Here are 10 crystals that contain potassium, and for each one we've got the mean nearest-neighbour distance, effective electron mass and band gap, computed with revTPSS using VASP.

| crystal | mean nearest-neighbour distance (Å) | electron mass (mₑ) | band gap (eV) |
|---|---|---|---|
| K2CdSe2O6 (R-3m) | 1.9813 | 0.7 | 3.98 |
| KScZr2O6 (Amm2) | 2.1075 | 1.5 | 3.52 |
| K3NbO8 (I-42m) | 1.8619 | 2.7 | 2.80 |
| KLuS2 (R-3m) | 2.7539 | 0.5 | 2.09 |
| KMgP (P4/nmm) | 2.8959 | 0.2 | 1.89 |
| KMgAs (P4/nmm) | 2.9725 | 0.2 | 1.40 |
| KScSn2O6 (Amm2) | 2.1171 | 0.2 | 1.27 |
| KNaNbBiO6 (F-43m) | 2.1917 | 0.2 | 0.64 |
| KMgBi (P4/nmm) | 3.2292 | 0.1 | 0.55 |
| K2NbBiO6 (Fm-3m) | 2.2016 | 0.2 | 0.48 |

Crystals with a larger mean nearest-neighbour distance mostly have a smaller effective electron mass. One exception is KLuS2 against KScSn2O6: KLuS2 has the larger mean nearest-neighbour distance (2.7539 Å versus 2.1171 Å), but its effective electron mass is larger, 0.5 mₑ versus 0.2 mₑ. With mean nearest-neighbour distance at 2.1075 Å and 2.1171 Å, KScZr2O6 and KScSn2O6 are practically twins there, but not in effective electron mass, where they have 1.5 mₑ and 0.2 mₑ.